## Calculated mean nearest-neighbour distance and surface energy of films that contain nitrogen

Below are the mean nearest-neighbour distance and surface energy of 10 films that contain nitrogen, obtained from MACE-MPA-0 calculations in MACE 0.3.16.

| crystal | crystal structure | film | mean nearest-neighbour distance (Å) | surface energy (J/m²) |
|---|---|---|---|---|
| Ti2AlN(11-20) | P6_3/mmc | 4.4 Å | 2.1687 | 2.17 |
| ScAlN2(001) | I4_1/amd | 6.3 Å | 2.0204 | 1.25 |
| TaNb2CN2(110) | I4mm | 6.6 Å | 2.1415 | 1.39 |
| ScInN2(010) | Cm | 3.5 Å | 2.1247 | 1.18 |
| HfTi2CN2(010) | Immm | 6.7 Å | 2.1408 | 1.63 |
| Y2ScInN4(100) | I-4m2 | 4.8 Å | 2.2256 | 0.80 |
| AlGaAsN(11-20) | P3m1 | 3.6 Å | 1.9626 | 0.28 |
| Ti2V2CN(100) | C2/m | 10.2 Å | 1.9997 | 2.46 |
| MgMoN2(11-20) | P6_3/mmc | 5.8 Å | 2.0272 | 2.05 |
| TiNbCN(11-20) | R3m | 7.7 Å | 2.0823 | 2.50 |

Knowing the mean nearest-neighbour distance of a crystal in this set says little about its surface energy. The lowest surface energy, 0.28 J/m², belongs to AlGaAsN(11-20), and the highest, 2.50 J/m², to TiNbCN(11-20). A mean surface energy of 2.19 J/m² is found for the 4 crystals that contain titanium, compared with 1.16 J/m² for all others.